**Surface energy and work function of films that contain titanium**

For 7 films that contain titanium, we calculated the surface energy and work function with r2SCAN+D3(BJ)-ATM, using the unnamed code, and collect the results here.

| crystal | crystal structure | film | surface energy (J/m²) | work function (eV) |
|---|---|---|---|---|
| TiAl2Ag(110) | P4/mmm | 4.1 Å | 1.6 | 4.089 |
| Ti3MoSi2C6(100) | C2 | 14.5 Å | 1.7 | 3.844 |
| ZrTiC2(110) | P4/mmm | 6.8 Å | 1.9 | 3.924 |
| HfTiN2(001) | Pmmn | 10.5 Å | 2.8 | 3.913 |
| Ti4O5(100) | I4/m | 9.9 Å | 1.7 | 2.345 |
| Ti2CN(11-20) | R-3m | 9.0 Å | 3.7 | 3.549 |
| LaTiO3(100) | Pnma | 11.2 Å | 1.5 | 2.743 |

Of all entries, TiAl2Ag(110) has the largest work function, at 4.089 eV, and Ti4O5(100) the smallest, at 2.345 eV. Here the surface energy does not follow the work function in any obvious way. Ti3MoSi2C6(100) and HfTiN2(001) have nearly the same work function (3.844 eV and 3.913 eV) but clearly different surface energies (1.7 J/m² and 2.8 J/m²).